Computed lattice parameter a and density for a set of crystals of space group P4/nmm that contain fluorine

The table below lists the lattice parameter a and density of 15 crystals of space group P4/nmm that contain fluorine, all calculated with SevenNet-0 in SevenNet.

```
crystal	a (Å)	density (g/cm³)
BaZnSbF	4.50	5.81
BaCdPF	4.38	5.37
BaZnAsF	4.29	5.56
BaZnPF	4.18	4.95
PbBrF	4.17	7.11
SrClF	4.17	3.86
PbClF	4.14	6.87
LaOF	4.05	5.86
AgPbOF	3.88	8.93
SrAgOF	3.85	5.91
BaCuOF	3.85	6.01
BaZnNF	3.83	5.83
CuPbOF	3.78	8.80
CaAgOF	3.72	5.23
SrCuOF	3.68	5.47
```

Here the lattice parameter a varies without any evident dependence on the density. Of the crystals listed, AgPbOF has the highest density (8.93 g/cm³), while the lowest density belongs to SrClF (3.86 g/cm³).